**Young's modulus, minimum direct gap, transverse speed of sound and longitudinal speed of sound of crystals that contain silicon: calculated values**

This table contains 11 crystals that contain silicon. For each, the Young's modulus, minimum direct gap, transverse speed of sound and longitudinal speed of sound were calculated with PBEsol in VASP 6.6.1.

| crystal | Young's modulus (GPa) | minimum direct gap (eV) | transverse speed of sound (km/s) | longitudinal speed of sound (km/s) |
|---|---|---|---|---|
| Si3N4 (I-43d) | 370 | 4.1 | 6.501 | 11.5 |
| SnSiO4 (Cmmm) | 329 | 2.1 | 4.674 | 8.4 |
| ZnSiO3 (R3c) | 366 | 3.7 | 5.118 | 8.9 |
| SiO2 (P3_121) | 83 | 6.0 | 3.925 | 5.7 |
| Si2PbN4 (P2_1/m) | 130 | 1.0 | 2.850 | 6.3 |
| Si3Ge (R-3m) | 143 | 0.3 | 4.313 | 7.3 |
| SiGe2PbO8 (Cmmm) | 276 | 0.7 | 3.925 | 7.1 |
| ZrSi3GeSnN8 (R3m) | 318 | 1.0 | 4.774 | 8.4 |
| MgZnSi2As4 (I-4) | 87 | 1.1 | 2.869 | 5.3 |
| LaTaSiGeO8 (I-4m2) | 198 | 3.2 | 3.454 | 6.8 |
| NbRhSi (half-Heusler) | 216 | 0.8 | 3.309 | 6.5 |

Across the table, the Young's modulus mostly increases with the longitudinal speed of sound. Si3Ge and NbRhSi depart from this tendency. The longitudinal speed of sound of Si3Ge is higher (7.3 km/s against 6.5 km/s), but its Young's modulus is lower (143 GPa against 216 GPa). Si3N4 shows the highest longitudinal speed of sound in the table, 11.5 km/s. The lowest longitudinal speed of sound, 5.3 km/s, belongs to MgZnSi2As4.